# Computed Fermi velocity and density of states near the Fermi level for a set of crystals of two elements

We report the Fermi velocity and density of states near the Fermi level of 8 crystals of two elements, calculated at the PW91 level with GPAW 26.7.0. The crystal structures had previously been relaxed with PBEsol.

```
crystal   structure  mean Fermi velocity (×10⁵ m/s)  DOS within 0.2 eV of the Fermi level (states/eV per atom)
Hf2Au        I4/mmm                            4.94                                                      0.360
NiSb      NiAs type                            6.56                                                      0.516
NbMo           Cmmm                            7.89                                                      0.608
CoCu      CsCl type                            3.30                                                      0.849
FePd3    Cu3Au type                            3.05                                                      0.868
FeNi           R-3m                            3.52                                                      0.905
MnFe3         P-6m2                            3.25                                                      1.227
FePt      CsCl type                            3.27                                                      1.303
```

- Of the crystals considered, NbMo has the highest Fermi velocity, at 7.89 ×10⁵ m/s, whereas FePd3 has the lowest, at 3.05 ×10⁵ m/s.
- In broad terms, the density of states near the Fermi level tends to be lower where the Fermi velocity is higher.
- Comparing NbMo with Hf2Au illustrates a departure from the trend. With a Fermi velocity of 7.89 ×10⁵ m/s against 4.94 ×10⁵ m/s, NbMo might be expected to follow the pattern, yet its density of states near the Fermi level of 0.608 states/eV per atom is higher than the 0.360 states/eV per atom found for Hf2Au.
- The Fermi velocity of CoCu (3.30 ×10⁵ m/s) is very close to that of FePt (3.27 ×10⁵ m/s), whereas their densities of states near the Fermi level are distinctly different, at 0.849 states/eV per atom and 1.303 states/eV per atom respectively.
- Among the 4 crystals that contain iron, the mean Fermi velocity is 3.27 ×10⁵ m/s. The remaining crystals have a mean of 5.67 ×10⁵ m/s.